Calculated volume per atom, maximum zone-centre phonon frequency without LO shift, Young's modulus and elastic constant C13 for crystals of space group P-4m2

This table covers 17 crystals of space group P-4m2. Its columns give the volume per atom, maximum zone-centre phonon frequency without LO shift, Young's modulus and elastic constant C13. The numbers come from PET-OMat-S calculations run in UPET 0.3.1.

```json
[
  {"crystal": "MnCoPd3Pt3", "volume per atom (Å³)": 14.8, "max. phonon at Γ, no LO shift (cm⁻¹)": 206.1, "Young's modulus (GPa)": 176, "C13 (GPa)": 147},
  {"crystal": "Cu7Ag2Pd3", "volume per atom (Å³)": 13.7, "max. phonon at Γ, no LO shift (cm⁻¹)": 223.3, "Young's modulus (GPa)": 121, "C13 (GPa)": 118},
  {"crystal": "Mn3Co3Sn2", "volume per atom (Å³)": 14.0, "max. phonon at Γ, no LO shift (cm⁻¹)": 257.2, "Young's modulus (GPa)": 124, "C13 (GPa)": 104},
  {"crystal": "Mn3FeNi3Pt", "volume per atom (Å³)": 12.3, "max. phonon at Γ, no LO shift (cm⁻¹)": 260.1, "Young's modulus (GPa)": 176, "C13 (GPa)": 65},
  {"crystal": "MnFeCo3Ni3", "volume per atom (Å³)": 11.1, "max. phonon at Γ, no LO shift (cm⁻¹)": 280.5, "Young's modulus (GPa)": 210, "C13 (GPa)": 148},
  {"crystal": "CdCuS2", "volume per atom (Å³)": 21.6, "max. phonon at Γ, no LO shift (cm⁻¹)": 281.3, "Young's modulus (GPa)": 39, "C13 (GPa)": 60},
  {"crystal": "Nb6AlPt", "volume per atom (Å³)": 17.7, "max. phonon at Γ, no LO shift (cm⁻¹)": 285.1, "Young's modulus (GPa)": 173, "C13 (GPa)": 105},
  {"crystal": "CrAl2FeGe2", "volume per atom (Å³)": 15.0, "max. phonon at Γ, no LO shift (cm⁻¹)": 329.1, "Young's modulus (GPa)": 150, "C13 (GPa)": 76},
  {"crystal": "NiPd2PtSi2", "volume per atom (Å³)": 15.0, "max. phonon at Γ, no LO shift (cm⁻¹)": 358.4, "Young's modulus (GPa)": 115, "C13 (GPa)": 144},
  {"crystal": "Ce2FeRuSi2", "volume per atom (Å³)": 19.1, "max. phonon at Γ, no LO shift (cm⁻¹)": 374.7, "Young's modulus (GPa)": 86, "C13 (GPa)": 43},
  {"crystal": "Ga2AsN", "volume per atom (Å³)": 17.1, "max. phonon at Γ, no LO shift (cm⁻¹)": 443.2, "Young's modulus (GPa)": 139, "C13 (GPa)": 54},
  {"crystal": "Sc2Pd3Ru3C2", "volume per atom (Å³)": 14.1, "max. phonon at Γ, no LO shift (cm⁻¹)": 598.6, "Young's modulus (GPa)": 140, "C13 (GPa)": 130},
  {"crystal": "FeCoN2", "volume per atom (Å³)": 9.5, "max. phonon at Γ, no LO shift (cm⁻¹)": 610.8, "Young's modulus (GPa)": 137, "C13 (GPa)": 234},
  {"crystal": "MoSiC2", "volume per atom (Å³)": 11.7, "max. phonon at Γ, no LO shift (cm⁻¹)": 685.0, "Young's modulus (GPa)": 150, "C13 (GPa)": 175},
  {"crystal": "NbSiC2", "volume per atom (Å³)": 12.5, "max. phonon at Γ, no LO shift (cm⁻¹)": 700.5, "Young's modulus (GPa)": 121, "C13 (GPa)": 149},
  {"crystal": "Pt2NCl", "volume per atom (Å³)": 15.8, "max. phonon at Γ, no LO shift (cm⁻¹)": 709.4, "Young's modulus (GPa)": 67, "C13 (GPa)": 108},
  {"crystal": "B2PN", "volume per atom (Å³)": 8.8, "max. phonon at Γ, no LO shift (cm⁻¹)": 904.6, "Young's modulus (GPa)": 455, "C13 (GPa)": 117}
]
```

The elastic constant C13 is highest for FeCoN2. Its value is 234 GPa. The elastic constant C13 is lowest for Ce2FeRuSi2. Its value is 43 GPa. Now compare the elastic constant C13 with the volume per atom. Crystals with a higher elastic constant C13 mostly have a smaller volume per atom. This is a tendency, not a strict rule. Be careful with this trend. For NiPd2PtSi2, the elastic constant C13 is 144 GPa and the volume per atom is 15.0 Å³. For Mn3FeNi3Pt, the elastic constant C13 is 65 GPa and the volume per atom is 12.3 Å³. Here the higher elastic constant C13 comes with a volume per atom that is larger. Now split the table into two groups. 4 crystals contain cobalt. Their mean elastic constant C13 is 158 GPa. The remaining crystals have a mean elastic constant C13 of 103 GPa.